**Mean nearest-neighbour distance and ionisation energy of films that contain cadmium**

A table of 9 films that contain cadmium is given below, with the mean nearest-neighbour distance and ionisation energy of each. These quantities were computed with PBEsol, and the unnamed code was used for the calculations.

\begin{tabular}{lrrrr}
\hline
crystal & crystal structure & film & mean nearest-neighbour distance (Å) & ionisation energy (eV) \\
\hline
CdSbS2Br(010) & C2/m & 3.9 Å & 2.5139 & 6.3 \\
CdS(110) & zinc blende & 18.5 Å & 2.4936 & 6.0 \\
Zn3CdO4(11-20) & P3m1 & 6.6 Å & 1.9276 & 6.0 \\
Zn2CdHgS4(11-20) & P3m1 & 7.9 Å & 2.3262 & 6.0 \\
CdGeN2(010) & – & 14 Å, Cd at the surface & 1.9295 & 5.9 \\
Cd5TeSeS3(11-20) & R3m & 4.2 Å & 2.4984 & 5.8 \\
MgZnCdO3(010) & Cm & 5.0 Å & 1.9256 & 5.5 \\
Mg3Cd2O5(010) & Immm & 8.9 Å & 2.1518 & 5.1 \\
CdSnSb2(11-20) & R3m & 9.3 Å & 2.7754 & 4.6 \\
\hline
\end{tabular}

If the mean nearest-neighbour distance and the ionisation energy of the crystals are compared, no clear pattern is found. The lowest ionisation energy in this set, 4.6 eV, belongs to CdSnSb2(11-20), and the highest ionisation energy, 6.3 eV, belongs to CdSbS2Br(010). When the mean ionisation energy is taken separately, 6.0 eV is obtained for the 4 crystals that contain sulfur and 5.4 eV for the others.